The table lists the volume per atom and density of 18 crystals of space group P-3m1 that contain tellurium. All values were calculated with PBE in VASP 6.6.1.

| crystal | volume per atom (Å³) | density (g/cm³) |
|---|---|---|
| Ta3TeH2 | 13.74 | 13.54 |
| In2TeO2 | 18.34 | 7.05 |
| Nb3MoTe2 | 18.84 | 9.25 |
| Hf2W2TeS | 19.56 | 12.51 |
| Zn5Cd2Te | 20.09 | 7.02 |
| MgNi3Te4 | 20.44 | 7.22 |
| PtMo2Te2 | 22.23 | 9.59 |
| Bi2Te2O3 | 22.74 | 7.52 |
| Zr3GeTe4 | 25.06 | 7.10 |
| BeCd2Te3 | 25.51 | 6.69 |
| As3Te2 | 27.11 | 5.88 |
| Mg3CdTe4 | 27.29 | 5.29 |
| Na2Te2H | 28.86 | 3.48 |
| Ge2Sb2Te5 | 31.51 | 6.01 |
| In2SnTe2 | 33.63 | 5.96 |
| RbNa3Te2 | 34.38 | 3.30 |
| Te | 35.76 | 5.92 |
| Bi2Te3 | 37.86 | 7.02 |

- Bi2Te3 has the largest volume per atom in the table, 37.86 Å³. Ta3TeH2 has the smallest volume per atom, 13.74 Å³.
- The table shows a trend. Where the volume per atom is larger, the density is mostly lower.
- The trend does not hold for Bi2Te3 and Mg3CdTe4. Volume per atom: 37.86 Å³ for Bi2Te3, 27.29 Å³ for Mg3CdTe4. Density: 7.02 g/cm³ for Bi2Te3, 5.29 g/cm³ for Mg3CdTe4. So Bi2Te3 has the larger volume per atom, but its density is higher.
- The density of Bi2Te3 is higher than that of Mg3CdTe4, even with a larger volume per atom. This comes from its heavier atoms. They weigh 160.2 u on average, compared with 87.0 u for Mg3CdTe4.
- PtMo2Te2 and In2TeO2 are another exception. PtMo2Te2 has the larger volume per atom (22.23 Å³ against 18.34 Å³), but its density is higher: 9.59 g/cm³ against 7.05 g/cm³.
- PtMo2Te2 has more volume per atom than In2TeO2. It is still denser, because its mean atomic mass is higher: 128.4 u compared with 77.8 u. Density depends only on these two quantities.